For 14 films with (11-20) faces, the electron affinity, ionisation energy and band gap were calculated with RPBE+D3 using GPAW, and the results are given in the following table. The crystal structures had been relaxed with PBEsol before these calculations were made.

```
crystal          crystal structure             film  electron affinity (eV)  ionisation energy (eV)  band gap (eV)
SrCaF4(11-20)                 R-3m            5.9 Å                   1.060                     6.2          5.124
CdSiCS(11-20)                 P3m1           10.0 Å                   3.752                     4.7          0.910
GaInSbN(11-20)                P3m1            7.7 Å                   4.069                     4.3          0.223
SrPbF4(11-20)                 R-3m            8.3 Å                   1.123                     6.0          4.861
Sn(11-20)                      R-3  7.0 Å, H-capped                   3.696                     4.5          0.828
Ag2IBr(11-20)                  R3m            4.5 Å                   2.927                     5.2          2.299
GaP(11-20)                wurtzite           11.5 Å                   3.757                     5.4          1.597
GaAlAs2(11-20)                 R3m            4.0 Å                   3.401                     5.2          1.797
AlAs(11-20)               wurtzite           10.0 Å                   3.788                     5.4          1.590
CdZnS2(11-20)                  R3m            7.9 Å                   3.811                     6.0          2.142
GaIn2Sb3(11-20)               P3m1            6.8 Å                   4.172                     4.3          0.174
Al2SbP(11-20)                 P3m1           12.3 Å                   3.850                     4.7          0.886
GaInAsN(11-20)                P3m1            7.5 Å                   4.308                     5.0          0.665
KSr2AsI2(11-20)              P-6m2            9.0 Å                   2.245                     3.0          0.801
```

The band gap and the electron affinity generally moved in opposite directions: a larger band gap mostly went with a smaller electron affinity. One exception was CdZnS2(11-20), whose band gap of 2.142 eV was larger than the 0.801 eV of KSr2AsI2(11-20), while its electron affinity, 3.811 eV, was larger than that of KSr2AsI2(11-20), 2.245 eV.

No crystal in the table exceeded GaInAsN(11-20) in electron affinity (4.308 eV), and none fell below SrCaF4(11-20) (1.060 eV). Averaged over the 3 crystals that contain strontium, the electron affinity was 1.476 eV, and over the remaining ones 3.776 eV.